### Results for point defects in crystals that contain iron: change in volume per atom and maximum atomic spin moment

HSE06 calculations in the unnamed code gave the change in volume per atom and maximum atomic spin moment listed here for 10 point defects in crystals that contain iron.

<table>
<tr><th>crystal</th><th>crystal structure</th><th>defect</th><th>change in volume (%)</th><th>max. spin moment of an atom (μB)</th></tr>
<tr><td>BiFeO3</td><td>R3c</td><td>Cu-doped, cell of 40 atoms</td><td>-0.98</td><td>4.1</td></tr>
<tr><td>GaFe2AgTe4</td><td>I-42m</td><td>Rh-doped, cell of 32 atoms</td><td>-0.50</td><td>3.6</td></tr>
<tr><td>FeCo2Ge</td><td>Heusler</td><td>25% Ni</td><td>-0.42</td><td>3.3</td></tr>
<tr><td>FePd3</td><td>Cu3Au type</td><td>12.5% Ni</td><td>-0.25</td><td>3.8</td></tr>
<tr><td>FePt3</td><td>P4/mmm</td><td>Ni-doped, cell of 32 atoms</td><td>-0.19</td><td>3.9</td></tr>
<tr><td>Fe</td><td>fcc</td><td>3.7% Co</td><td>-0.08</td><td>3.2</td></tr>
<tr><td>FeNi3</td><td>Cu3Au type</td><td>Re-doped, cell of 32 atoms</td><td>0.84</td><td>3.6</td></tr>
<tr><td>FeCo2Si</td><td>Heusler</td><td>Pt-doped, cell of 32 atoms</td><td>2.71</td><td>3.4</td></tr>
<tr><td>Fe5SiB2</td><td>I4/mcm</td><td>Al-doped, cell of 32 atoms</td><td>3.22</td><td>2.9</td></tr>
<tr><td>AlFe3</td><td>Fm-3m</td><td>25% Pb</td><td>4.42</td><td>3.0</td></tr>
</table>

At the top of the range in change in volume per atom stood AlFe3 with 25% Pb with 4.42 %, and at the bottom Cu-doped BiFeO3 with -0.98 %. In most pairs of crystals, the one with the larger maximum atomic spin moment had the smaller change in volume per atom. Against this tendency, Ni-doped FePt3 had a larger maximum atomic spin moment than Rh-doped GaFe2AgTe4 (3.9 μB and 3.6 μB) but a larger change in volume per atom (-0.19 % and -0.50 %). A further case was recorded for Re-doped FeNi3 and FeCo2Ge with 25% Ni. Of the two, Re-doped FeNi3 had the larger maximum atomic spin moment, at 3.6 μB against 3.3 μB. Its change in volume per atom, however, was larger: 0.84 % for Re-doped FeNi3 against -0.42 % for FeCo2Ge with 25% Ni.